Calculated volume per atom and maximum atomic spin moment of crystals that contain palladium

We calculated the volume per atom and maximum atomic spin moment for 11 crystals that contain palladium and collected the results in the table below. The method was PBE, and the program was the unnamed code. The mean atomic mass in the table was not a result of the calculations. It followed directly from the chemical formula.

```
crystal       structure  volume per atom (Å³)  max. spin moment of an atom (μB)  mean atomic mass (u)
MnPd2Sb         Heusler                 16.97                              4.04                 97.38
GdPd2P2          I4/mmm                 16.89                              6.90                 86.41
Fe2Pd3Pt3          Fmm2                 14.78                              3.19                127.02
Mn2PdPt            Pmmm                 14.70                              3.71                102.84
FePd          CsCl type                 14.20                              3.12                 81.13
CoPd               P3m1                 13.38                              2.04                 82.68
Fe5CoPd3Rh         P4mm                 13.32                              3.05                 76.03
Fe3Ni2Pd4Si3      P-3m1                 13.08                              2.80                 66.24
Fe2CoPd          I4/mmm                 12.66                              2.81                 69.26
FeCo2Pd            P4mm                 12.40                              2.83                 70.03
Co3Ni2Pd2           R3m                 12.38                              1.86                 72.43
```

When we sorted the crystals by volume per atom, the maximum atomic spin moment mostly rose along with it: where the volume per atom was larger, the maximum atomic spin moment was usually larger too. The trend did not hold for every pair. CoPd had the larger volume per atom (13.38 Å³ against 12.40 Å³), yet its maximum atomic spin moment (2.04 μB) was smaller than that of FeCo2Pd (2.83 μB). Averaged over the 5 crystals that contain cobalt, the maximum atomic spin moment was 2.52 μB. Averaged over the others, it was 3.96 μB. The volume per atom alone did not fix the maximum atomic spin moment. For example, MnPd2Sb (16.97 Å³) and GdPd2P2 (16.89 Å³) were very close in volume per atom, but their maximum atomic spin moment values, 4.04 μB and 6.90 μB, were clearly apart. The maximum atomic spin moment was largest for GdPd2P2 at 6.90 μB and smallest for Co3Ni2Pd2 at 1.86 μB.